## Density of states near the Fermi level and Fermi velocity across crystals of space group P3m1

We calculated the density of states near the Fermi level and Fermi velocity for 9 crystals of space group P3m1, using PBE in FLEUR, and collected the results in the table that follows. Unlike the other columns, the mean atomic mass follows from the formula alone.

| crystal | DOS within 0.2 eV of the Fermi level (states/eV per atom) | mean Fermi velocity (×10⁵ m/s) | mean atomic mass (u) |
|---|---|---|---|
| Si3C | 0.21 | 4.9 | 24.07 |
| TiCrC | 0.86 | 1.7 | 37.29 |
| TiMoC | 0.61 | 2.0 | 51.94 |
| ZrTaN2 | 0.72 | 2.9 | 75.05 |
| TiWC | 0.32 | 2.2 | 81.24 |
| AlInBiP | 0.25 | 3.4 | 95.44 |
| HgSiBiN | 0.17 | 3.1 | 112.92 |
| TaCdSb2 | 0.88 | 1.7 | 134.22 |
| ZnHgBiBr | 0.19 | 3.4 | 138.71 |

If you sort by Fermi velocity, the densities of states near the Fermi level tend to drop as you go, so a higher Fermi velocity mostly goes with a lower density of states near the Fermi level. An exception is Si3C: its Fermi velocity is higher than that of HgSiBiN (4.9 ×10⁵ m/s against 3.1 ×10⁵ m/s), yet its density of states near the Fermi level is higher (0.21 states/eV per atom against 0.17 states/eV per atom).

The series TiCrC 1.7 ×10⁵ m/s, TiMoC 2.0 ×10⁵ m/s, TiWC 2.2 ×10⁵ m/s swaps a single element for the next one down its group, and the Fermi velocity goes up each time. The mean Fermi velocity is 2.0 ×10⁵ m/s for the 3 crystals that contain titanium and 3.2 ×10⁵ m/s for all the rest. Calculations like these can't show whether every one of these crystals can be made, and some are known only on paper.